**Project table of crystals of space group R3m with band gaps**

This table holds the band gaps for 6 crystals of space group R3m. None of it is measured: the numbers were computed with RPBE, using VASP. The atomic positions and cell shapes used here were obtained earlier with r2SCAN. Unlike the other columns, the mean atomic mass is simply worked out from the formula.

| crystal | band gap (eV) | mean atomic mass (u) |
|---|---|---|
| BSbN2 | 0.000 | 40.15 |
| ScBN2 | 2.643 | 20.95 |
| Cd2Hg2Te3Se | 0.000 | 135.97 |
| InBN2 | 0.912 | 38.41 |
| Ga2SbAs | 0.000 | 84.03 |
| AlBN2 | 3.272 | 16.45 |

Where the mean atomic mass is higher, the band gap is usually smaller.